For 8 crystals of space group Pm-3m, the Debye temperature and volume per atom were calculated with PBEsol, using the unnamed code. The results are given in the following table.

| crystal | elastic Debye temperature (K) | volume per atom (Å³) |
|---|---|---|
| Cd8Cu3Pt | 127.5 | 19.90 |
| Sn3PbS4 | 267.3 | 24.16 |
| NaLi3I4 | 192.3 | 27.71 |
| CsK3F4 | 257.4 | 21.19 |
| Ca3VSe4 | 339.2 | 23.28 |
| TaV3C4 | 813.7 | 9.41 |
| Hf3VN4 | 560.5 | 10.90 |
| Ti4BN3 | 924.0 | 9.66 |

Of the crystals in the table, NaLi3I4 had the largest volume per atom, at 27.71 Å³, and TaV3C4 the smallest, at 9.41 Å³. Crystals with a larger volume per atom generally had a lower Debye temperature. A comparison of Sn3PbS4 and Cd8Cu3Pt gave a contrary result: Sn3PbS4 had a larger volume per atom (24.16 Å³, against 19.90 Å³ for Cd8Cu3Pt), but its Debye temperature was higher (267.3 K, against 127.5 K).